Computed band gaps of crystals of space group Immm

For 15 crystals of space group Immm I calculated the band gaps with HSE06, running the calculations in the unnamed code. The results are in the table that follows. For the structures themselves I relied on a prior relaxation with PBEsol. The mean atomic mass is not a result of the calculations. It follows from the formula.

```
crystal      band gap (eV)  mean atomic mass (u)
Sc2AlN3               1.57                    26
Sr3As2                0.61                    83
Y2Sc3N5               0.92                    38
Ti2GeSnO8             3.21                    35
Sc3Ga2N5              2.13                    34
La5As4P               0.00                   103
Sc3Al2N5              1.65                    26
Al2InFe3Co6           0.00                    57
Li2PtO2               3.57                    48
Cu2Ru                 0.00                    76
Cu2Rh                 0.00                    77
AlSb                  0.00                    74
Sc3In2N5              2.30                    43
Mn5CoSn6              0.00                    87
Hf2TiO6               3.28                    56
```

A larger band gap usually goes with a lower mean atomic mass here. Li2PtO2 and Sc2AlN3 go against this: with 3.57 eV against 1.57 eV, Li2PtO2 has the larger band gap, while its mean atomic mass (48 u) is higher than that of Sc2AlN3 (26 u). Comparing Hf2TiO6 with Sc3Al2N5 gives another exception. With 3.28 eV against 1.65 eV, the band gap of Hf2TiO6 is larger, whereas its mean atomic mass is higher: 56 u against 26 u. The mean band gap is 3.35 eV for the 3 crystals that contain oxygen and 0.77 eV for all other crystals here.